### Point defects in crystals that contain tungsten: gap between filled and empty levels and outward shift of the neighbours

For 17 point defects in crystals that contain tungsten, the table gives the gap between filled and empty levels and outward shift of the neighbours. These are calculated values, obtained with rVV10 in the unnamed plane-wave code.

```
crystal       crystal structure                                                       defect  gap between filled and empty levels (eV)  mean outward shift of neighbours (Å)
WMoTeSe3                     Cm  Te-on-Mo antisite (next to 5 Se and 1 Te), cell of 24 atoms                                     0.019                                 0.228
WMo3Te4Se4                 Imm2           Mo-on-Te antisite (next to 3 Mo), cell of 24 atoms                                     0.000                                -0.158
WSe2                   P6_3/mmc                                  W vacancy, cell of 23 atoms                                     0.000                                 0.004
WTeS                      P-6m2                    W vacancy (next to 6 S), cell of 35 atoms                                     0.000                                 0.199
WMoSe3S                    P3m1                   Se vacancy (site 3 of 3), cell of 23 atoms                                     0.000                                -0.032
W4MoS10                      Cm            Mo-on-S antisite (site 2 of 10), cell of 30 atoms                                     0.239                                -0.001
WMoTe2S2                  P-6m2                           Te-on-W antisite, cell of 24 atoms                                     0.000                                 0.148
WMo3S8                     Imm2                    S vacancy (site 2 of 4), cell of 23 atoms                                     0.196                                -0.027
W2Se3S                     P3m1                   Se vacancy (site 1 of 3), cell of 23 atoms                                     0.591                                -0.088
WMoTe2Se2                 P-6m2                                 Se vacancy, cell of 23 atoms                                     0.269                                -0.070
WMo3Te8                   P-6m2                   Te vacancy (site 4 of 4), cell of 35 atoms                                     0.386                                 0.481
WTeSe                    P6_3mc                           W-on-Te antisite, cell of 24 atoms                                     0.000                                -0.233
W3MoTe4Se4                   Pm             W-on-Te antisite (site 4 of 4), cell of 24 atoms                                     0.027                                -0.034
W2Mo2Se3S5                 P3m1                    W vacancy (next to 6 S), cell of 35 atoms                                     0.000                                 0.027
WMo3Te7S                     Cm                   Te vacancy (site 1 of 7), cell of 23 atoms                                     0.197                                -0.103
W3MoS8                    P-6m2                    W vacancy (site 1 of 2), cell of 35 atoms                                     0.130                                -0.001
W2Mo2Te5Se2S                 Cm                   Te vacancy (site 5 of 5), cell of 23 atoms                                     0.301                                -0.129
```

Knowing the gap between filled and empty levels of a crystal here tells you little about its outward shift of the neighbours, because the two do not track each other in any clear way. The largest outward shift of the neighbours in the table belongs to the Te vacancy in WMo3Te8, at 0.481 Å. At the other end, the W-on-Te antisite in WTeSe has the smallest outward shift of the neighbours, at -0.233 Å.